Crystals that contain lead: bulk modulus, band gap, maximum zone-centre phonon frequency without LO shift and mean nearest-neighbour distance

We calculated the bulk modulus, band gap, maximum zone-centre phonon frequency without LO shift and mean nearest-neighbour distance of 8 crystals that contain lead with PBEsol, using VASP 6.6.1, and collect the values below.

| crystal | structure | bulk modulus (GPa) | band gap (eV) | max. phonon at Γ, no LO shift (cm⁻¹) | mean nearest-neighbour distance (Å) |
|---|---|---|---|---|---|
| ScNbPb2O6 | Amm2 | 109 | 2.655 | 732.75 | 2.0309 |
| SnPbC2 | P3m1 | 115 | 0.000 | 624.43 | 2.2086 |
| SrPbO3 | cubic perovskite | 121 | 0.000 | 623.00 | 2.2918 |
| Ni3Pb2S2 | R-3m | 73 | 0.000 | 386.81 | 2.3363 |
| PtPb4 | Ccce | 53 | 0.000 | 118.52 | 2.8807 |
| HgPb3Te3Se | Amm2 | 31 | 0.000 | 141.69 | 2.9000 |
| Na2LiPb | F-43m | 20 | 0.000 | 228.73 | 3.1835 |
| CaPb2Sb2 | P-3m1 | 38 | 0.000 | 119.29 | 3.1862 |

In most pairs of crystals, the one with the higher bulk modulus has the smaller mean nearest-neighbour distance. An exception appears between SrPbO3 (bulk modulus 121 GPa, mean nearest-neighbour distance 2.2918 Å) and ScNbPb2O6 (bulk modulus 109 GPa, mean nearest-neighbour distance 2.0309 Å). The bulk modulus is higher for SrPbO3, but its mean nearest-neighbour distance is larger. The bulk modulus spans from 20 GPa for Na2LiPb to 121 GPa for SrPbO3.